Calculated surface energy and mean nearest-neighbour distance for films that contain lithium

Each row gives surface energy and mean nearest-neighbour distance for one of 11 films that contain lithium. The numbers were calculated with PET-OMat-S+D3(BJ), using UPET.

| crystal | crystal structure | film | surface energy (J/m²) | mean nearest-neighbour distance (Å) |
|---|---|---|---|---|
| LiSiNO(100) | Pca2_1 | 5.2 Å | 1.8 | 1.6817 |
| LiPN2(110) | I-42d | 4.8 Å | 2.3 | 1.6862 |
| Li3Al2GaO6(010) | C2/m | 8.5 Å | 2.4 | 1.8907 |
| LiTaO3(010) | Cmcm | 11.3 Å | 2.9 | 1.8919 |
| LiNbO3(11-20) | R3c | 7.7 Å | 1.4 | 1.8971 |
| Li2TiO3(010) | C2/c | 8.6 Å | 2.5 | 1.9058 |
| LiScS2(11-20) | R-3m | 7.4 Å | 1.1 | 2.4399 |
| Li2ScBiS4(010) | C2/m | 9.5 Å | 1.0 | 2.4808 |
| LiAg3Cl4(100) | C2/m | 6.4 Å | 0.5 | 2.4990 |
| LiAuTe4(010) | P2/c | 8.8 Å | 0.5 | 2.6851 |
| BaLiBi(10-10) | P-62m | 14.5 Å | 0.6 | 3.2279 |

Compare LiTaO3(010) and LiNbO3(11-20). The mean nearest-neighbour distance is almost equal (1.8919 Å and 1.8971 Å). The surface energy is clearly different (2.9 J/m² and 1.4 J/m²). Crystals with a larger mean nearest-neighbour distance mostly have a lower surface energy. LiTaO3(010) breaks the pattern when set beside LiSiNO(100). Its mean nearest-neighbour distance is larger (1.8919 Å against 1.6817 Å). Its surface energy, however, is higher (2.9 J/m² against 1.8 J/m²). Another exception is Li2TiO3(010) compared with LiPN2(110). The larger mean nearest-neighbour distance belongs to Li2TiO3(010), with 1.9058 Å versus 1.6862 Å for LiPN2(110). The surface energy of Li2TiO3(010) is still higher, at 2.5 J/m² versus 2.3 J/m² for LiPN2(110). The mean surface energy is 2.2 J/m² for the 5 crystals that contain oxygen. It is 1.0 J/m² for all other entries.